Calculated mean nearest-neighbour distance, formation energy and minimum optical phonon frequency for crystals of four elements

All values of mean nearest-neighbour distance, formation energy and minimum optical phonon frequency in this table come from PET-OMAD-S calculations performed with UPET on 8 crystals of four elements.

```
crystal              mean nearest-neighbour distance (Å)  formation energy (eV/atom)  min. optical phonon at Γ (cm⁻¹)
ZnBe3Se2S2 (I4/mmm)                                2.344                       −0.40                             −330
Sc2GeTe2Se2 (Pmm2)                                 2.737                       −0.99                              −82
CsKPb2I6 (P4/mmm)                                  3.369                       −1.07                              −48
Cs2Ba2BrCl5 (Cmmm)                                 3.088                       −2.26                              −45
Bi3SbTe5Se (Cm)                                    3.008                       −0.22                               28
AlGa2In3As6 (Cm)                                   2.501                       −0.25                               40
TiTa2NbRu4 (Cmmm)                                  2.665                       −0.38                               44
GaBSbP3 (P3m1)                                     2.197                        0.08                               48
```

Of all entries, ZnBe3Se2S2 has the lowest minimum optical phonon frequency at −330 cm⁻¹, whereas GaBSbP3 reaches 48 cm⁻¹, the highest minimum optical phonon frequency listed. Crystals with a higher formation energy tend to have a higher minimum optical phonon frequency as well. This does not hold for ZnBe3Se2S2 compared with Cs2Ba2BrCl5. With a higher formation energy, −0.40 eV/atom versus −2.26 eV/atom, ZnBe3Se2S2 nonetheless has a lower minimum optical phonon frequency, −330 cm⁻¹ versus −45 cm⁻¹. Averaged over the 3 entries that contain selenium, the minimum optical phonon frequency is −128 cm⁻¹, whereas the remaining crystals average 8 cm⁻¹.

A negative frequency in the phonon table stands for an imaginary mode. Where one occurs, the structure is not stable in the form considered.